### Results for films with (100) faces that contain oxygen: ionisation energy, electron affinity and minimum direct gap

This table collects calculated values of ionisation energy, electron affinity and minimum direct gap for 14 films with (100) faces that contain oxygen. The calculations used PBEsol as implemented in GPAW. The crystal structures had been relaxed beforehand with a different method, r2SCAN.

| crystal | crystal structure | film | ionisation energy (eV) | electron affinity (eV) | minimum direct gap (eV) |
|---|---|---|---|---|---|
| ZrSO(100) | P4/nmm | 9.0 Å | 5.91 | 4.368 | 1.5 |
| InHO2(100) | Pmn2_1 | 10.0 Å | 6.49 | 4.846 | 1.7 |
| ZrHfTi2O8(100) | Imm2 | 10.1 Å | 7.12 | 5.350 | 1.8 |
| HfSnO4(100) | P2_1/m | 11.3 Å | 7.04 | 5.024 | 2.1 |
| Ga2O3(100) | C2/m | 17.9 Å | 7.16 | 5.069 | 2.1 |
| SnSiO4(100) | P-42_1m | 4.5 Å | 7.77 | 5.128 | 2.6 |
| CdSeO4(100) | Pmn2_1 | 6.6 Å | 7.74 | 5.387 | 2.6 |
| NaNO2(100) | Imm2 | 3.5 Å | 5.70 | 2.850 | 3.0 |
| PbHBrO(100) | Pnma | 7.3 Å | 6.24 | 3.436 | 3.1 |
| LaLuO3(100) | P2_1/m | 11.9 Å | 5.27 | 1.969 | 3.4 |
| Li2GeO3(100) | Cmc2_1 | 9.7 Å | 6.12 | 2.272 | 3.9 |
| SiGeO4(100) | P2_1 | 4.3 Å | 8.09 | 3.687 | 4.5 |
| SiO2(100) | rutile | 12.6 Å | 8.36 | 3.698 | 4.7 |
| CaSO4(100) | Cmcm | 10.5 Å | 7.35 | 1.712 | 5.7 |

Among these crystals, CdSeO4(100) reaches the largest electron affinity. The crystal with the smallest electron affinity is CaSO4(100). As a rule, a larger minimum direct gap goes with a smaller electron affinity, though the rule need not hold for every pair. CdSeO4(100) and ZrSO(100) form an exception. The minimum direct gap of CdSeO4(100) (2.6 eV) is larger than that of ZrSO(100) (1.5 eV). Even so, the electron affinity of CdSeO4(100) (5.387 eV) is larger than that of ZrSO(100) (4.368 eV).